Here we collect calculated values of the formation energy, volume per atom and density for 12 crystals of two elements. Every value comes from LDA calculations run in CP2K.

\begin{tabular}{lrrrr}
\hline
crystal & structure & formation energy (eV/atom) & volume per atom (Å³) & density (g/cm³) \\
\hline
BiSe & P-3m1 & -0.273 & 28.28 & 8.455 \\
Bi8Te9 & R-3m & -0.183 & 33.22 & 8.292 \\
FeTe2 & P6\_3/mmc & 0.021 & 23.08 & 7.459 \\
SnSb & rock salt & 0.013 & 27.56 & 7.243 \\
ZnSe2 & P6\_3/mmc & -0.059 & 19.64 & 6.293 \\
SnP & rock salt & -0.022 & 20.50 & 6.062 \\
SnO & wurtzite & -0.909 & 19.09 & 5.859 \\
LaH2 & fluorite & -0.763 & 14.38 & 5.423 \\
ZrSi & rock salt & -0.770 & 18.62 & 5.321 \\
Al2O3 & R3m & -3.282 & 8.81 & 3.842 \\
Si3Ge2 & Imm2 & 0.014 & 20.38 & 3.739 \\
Mg3S2 & R32 & -0.656 & 20.74 & 2.194 \\
\hline
\end{tabular}

For the volume per atom, the extremes are Bi8Te9 (33.22 Å³) and Al2O3 (8.81 Å³), the former being the largest and the latter the smallest. The volume per atom and the density tend to rise together: a larger volume per atom mostly goes with a higher density. Compare Mg3S2 with SnO. The volume per atom is 20.74 Å³ for Mg3S2 and 19.09 Å³ for SnO, so Mg3S2 has the larger volume per atom, but its density is lower: 2.194 g/cm³ against 5.859 g/cm³. Density is the mean atomic mass divided by the volume per atom. With the mass in u and the volume in Å³, multiplying by 1.6605 gives g/cm³. Although SnP and Mg3S2 are almost matched in volume per atom (20.50 Å³ versus 20.74 Å³), they are well apart in density (6.062 g/cm³ versus 2.194 g/cm³).